Calculations with LDA in FLEUR provided the density of states near the Fermi level, maximum atomic spin moment and degree of spin polarisation near the Fermi level of 11 crystals of space group I4/mmm, which are presented in the following table. The crystal structures used in these calculations had previously been relaxed with PBE. The mean atomic mass is determined by the formula of each crystal and is therefore independent of the calculations.

| crystal | DOS within 0.2 eV of the Fermi level (states/eV per atom) | max. spin moment of an atom (μB) | mean atomic mass (u) | degree of spin polarisation (%) |
|---|---|---|---|---|
| Co | 1.514 | 1.7 | 58.93 | 79 |
| Ni5Pd3 | 1.784 | 0.8 | 76.59 | 74 |
| Ni5Au3 | 1.584 | 0.5 | 110.55 | 70 |
| CoCu2 | 0.907 | 1.6 | 62.01 | 63 |
| Ni3Pt2 | 1.778 | 0.7 | 113.25 | 54 |
| TiCo3 | 1.438 | 1.1 | 56.17 | 47 |
| Fe4CoPt3 | 0.905 | 2.7 | 108.44 | 44 |
| TiAl2Co2 | 0.948 | 1.2 | 43.94 | 21 |
| Nb2CrN3 | 0.542 | 2.3 | 46.64 | 14 |
| Fe3Pt2 | 1.006 | 2.7 | 111.54 | 10 |
| Sr2RhO4 | 0.676 | 0.2 | 48.88 | 6 |

A positive relation between density of states near the Fermi level and degree of spin polarisation near the Fermi level is apparent. Crystals whose density of states near the Fermi level is higher generally have a higher degree of spin polarisation near the Fermi level, though not in every case. One departure from the trend concerns Fe3Pt2 and Fe4CoPt3. With 1.006 states/eV per atom against 0.905 states/eV per atom, Fe3Pt2 has the higher density of states near the Fermi level, but its degree of spin polarisation near the Fermi level (10 %) is lower than that of Fe4CoPt3 (44 %).